Here are 9 crystals that contain nitrogen, each with its minimum optical phonon frequency, maximum zone-centre phonon frequency without LO shift and mean nearest-neighbour distance. The numbers come from calculations with MACE-MPA-0, run in MACE 0.3.16.

| crystal | min. optical phonon at Γ (cm⁻¹) | max. phonon at Γ, no LO shift (cm⁻¹) | mean nearest-neighbour distance (Å) |
|---|---|---|---|
| GaSbN2 (R3m) | 60.29 | 475.34 | 2.0404 |
| TlGe2SbN4 (I-4) | -56.31 | 661.14 | 2.0384 |
| Sc2Al5BN8 (P3m1) | -57.57 | 1058.37 | 1.8630 |
| Zr3Si3N8 (Pm) | 33.68 | 757.48 | 1.8351 |
| RbCaScN2 (P-4m2) | -58.26 | 498.70 | 2.4743 |
| Al3In3As4N2 (P3m1) | 30.51 | 617.98 | 2.3033 |
| In4AsN3 (P-43m) | 81.47 | 452.94 | 2.2674 |
| AlB3Sb2N2 (P3m1) | -37.56 | 930.41 | 1.7954 |
| InAlN2 (Pmn2_1) | 95.48 | 702.50 | 1.9592 |

At the top of the mean nearest-neighbour distance scale sits RbCaScN2, with 2.4743 Å. At the bottom sits AlB3Sb2N2, with 1.7954 Å. As a rule, the maximum zone-centre phonon frequency without LO shift is lower where the mean nearest-neighbour distance is larger. RbCaScN2 and In4AsN3 go against this tendency. RbCaScN2 has the larger mean nearest-neighbour distance, 2.4743 Å against 2.2674 Å. Yet its maximum zone-centre phonon frequency without LO shift is higher, 498.70 cm⁻¹ against 452.94 cm⁻¹. Al3In3As4N2 and GaSbN2 also go against the trend. Al3In3As4N2 has the larger mean nearest-neighbour distance, at 2.3033 Å against 2.0404 Å. Yet its maximum zone-centre phonon frequency without LO shift of 617.98 cm⁻¹ is higher than the 475.34 cm⁻¹ of GaSbN2. In the table, a negative frequency stands for an imaginary one. An imaginary frequency means the structure is not stable in this form.